### Sheets that contain iodine: calculated band gap, interlayer binding energy, mean nearest-neighbour distance and layer spacing

For 8 sheets that contain iodine, the band gap, interlayer binding energy, mean nearest-neighbour distance and layer spacing were calculated with PBE+D3(BJ) in VASP. The results are given in the following table.

```
crystal	form	band gap (eV)	binding energy of the two layers (J/m²)	mean nearest-neighbour distance (Å)	layer spacing (Å)
Zn2PI	turned 180°, I over I	0.705	0.314	2.407	7.037
NiICl	parallel, Cl over Cl	0.000	0.283	2.531	6.043
Al2GePbI2	parallel, I over Al	0.000	0.275	2.828	12.019
Hf2IBrN2	parallel, I over Br	0.593	0.253	2.415	10.521
CuI	parallel, I over I	1.865	0.220	2.592	7.710
CdI2	parallel, I over a deeper I	2.341	0.214	3.003	6.862
PbI2	turned 180°, I over a deeper I	2.451	0.190	3.242	7.038
Ce2TeI2	turned 180°, I over I	0.000	0.176	3.146	11.668
```

Of the crystals in the table, PbI2 has the largest mean nearest-neighbour distance, at 3.242 Å, and Zn2PI has the smallest, at 2.407 Å. The data indicate that mean nearest-neighbour distance and interlayer binding energy tend to move in opposite directions. A larger mean nearest-neighbour distance is mostly accompanied by a lower interlayer binding energy. This does not hold for NiICl and Hf2IBrN2. The mean nearest-neighbour distance is 2.531 Å for NiICl and 2.415 Å for Hf2IBrN2, whereas the interlayer binding energy is 0.283 J/m² for NiICl and 0.253 J/m² for Hf2IBrN2, so that the interlayer binding energy of NiICl is higher.